The table below lists the density of states near the Fermi level and formation energy of 18 crystals of two elements, all calculated with PBEsol in VASP.

| crystal | structure | DOS within 0.2 eV of the Fermi level (states/eV per atom) | formation energy (eV/atom) |
|---|---|---|---|
| Mn3Pt | P6_3/mmc | 0.563 | -0.24 |
| SiGe2 | P6_3/mmc | 0.430 | 0.34 |
| HfCo3 | Cu3Au type | 1.244 | -0.25 |
| In2Cu | Immm | 0.311 | 0.17 |
| Al5Ga | C2/m | 0.405 | 0.01 |
| SbO2 | rutile | 0.321 | -1.30 |
| Pd3Sn | Fm-3m | 0.422 | -0.48 |
| Ge3Sn | P3m1 | 0.089 | 0.05 |
| Zr5Se4 | I4/m | 0.645 | -1.22 |
| NiPt | P-3m1 | 1.893 | 0.06 |
| Ag3Bi | Cu3Au type | 0.294 | 0.07 |
| In2Te | C2/m | 0.412 | -0.16 |
| Al3Mo | Cu3Au type | 0.782 | -0.10 |
| TaNb2 | I4/mmm | 1.346 | -0.01 |
| NiCu | P4/nmm | 1.085 | 0.02 |
| Al4Cu | I4/m | 0.357 | -0.03 |
| Cu8Ru | I4/mmm | 0.681 | 0.14 |
| BeTe | rock salt | 0.297 | 0.10 |

Comparing the formation energy with the density of states near the Fermi level across the table reveals no systematic trend. The lowest formation energy is found for SbO2 (-1.30 eV/atom), the highest formation energy for SiGe2 (0.34 eV/atom).